**Crystals that contain nickel and their net spin moment per atom and density of states near the Fermi level**

The net spin moment per atom and density of states near the Fermi level shown here for 10 crystals that contain nickel were obtained by calculation, with revTPSS as the method and VASP as the program. Before these calculations, the structures had been relaxed with a different method, r2SCAN. The mean atomic mass comes straight from the formula and is not an outcome of the calculations.

| crystal | structure | net moment per atom (μB) | mean atomic mass (u) | DOS within 0.2 eV of the Fermi level (states/eV per atom) |
|---|---|---|---|---|
| MnFe2NiPt2 | P4/mmm | 1.9 | 103 | 0.822 |
| CoNiCuIr | P3m1 | 0.7 | 93 | 0.969 |
| Co2NiPt | Pmmm | 1.2 | 93 | 0.951 |
| Fe2CoNi3Pt2 | Pmmm | 1.3 | 92 | 0.568 |
| Fe3Ni3Pt2 | P-4m2 | 1.5 | 92 | 0.887 |
| LaNi5 | P6/mmm | 0.3 | 72 | 0.886 |
| MnFeCo2Ni4 | Pmm2 | 1.5 | 58 | 0.797 |
| Fe4Co5Ni | P4/mmm | 2.1 | 58 | 0.722 |
| Fe3Co2Ni | P-3m1 | 2.1 | 57 | 1.212 |
| La2NiO4 | I4/mmm | 0.2 | 57 | 0.216 |

The density of states near the Fermi level and the net spin moment per atom do not appear to be connected in any evident way here. A close match in density of states near the Fermi level does not guarantee one in net spin moment per atom. Fe3Ni3Pt2 and LaNi5, at 0.887 states/eV per atom and 0.886 states/eV per atom, have net spin moments per atom of 1.5 μB and 0.3 μB.